# Elastic constant C11 and mean nearest-neighbour distance of crystals with the rock-salt structure

We calculated the elastic constant C11 and mean nearest-neighbour distance of 9 crystals with the rock-salt structure with optB88-vdW, using VASP 6.6.1. The results are given in the table.

```json
[
  {"crystal": "LaBi", "C11 (GPa)": 125, "mean nearest-neighbour distance (Å)": 3.320},
  {"crystal": "YBi", "C11 (GPa)": 138, "mean nearest-neighbour distance (Å)": 3.158},
  {"crystal": "ScBi", "C11 (GPa)": 140, "mean nearest-neighbour distance (Å)": 3.007},
  {"crystal": "YN", "C11 (GPa)": 333, "mean nearest-neighbour distance (Å)": 2.447},
  {"crystal": "HfB", "C11 (GPa)": 400, "mean nearest-neighbour distance (Å)": 2.418},
  {"crystal": "ZrN", "C11 (GPa)": 545, "mean nearest-neighbour distance (Å)": 2.298},
  {"crystal": "HfN", "C11 (GPa)": 606, "mean nearest-neighbour distance (Å)": 2.266},
  {"crystal": "ScN", "C11 (GPa)": 411, "mean nearest-neighbour distance (Å)": 2.252},
  {"crystal": "TiN", "C11 (GPa)": 597, "mean nearest-neighbour distance (Å)": 2.123}
]
```

The elastic constant C11 ranges from 125 GPa for LaBi to 606 GPa for HfN. The elastic constant C11 tends to be lower in crystals whose mean nearest-neighbour distance is larger. For ZrN and ScN the order is not as expected. ZrN has a larger mean nearest-neighbour distance (2.298 Å against 2.252 Å) and a higher elastic constant C11 (545 GPa against 411 GPa). HfN and ScN have nearly the same mean nearest-neighbour distance, 2.266 Å and 2.252 Å. Their elastic constants C11 differ clearly, 606 GPa against 411 GPa.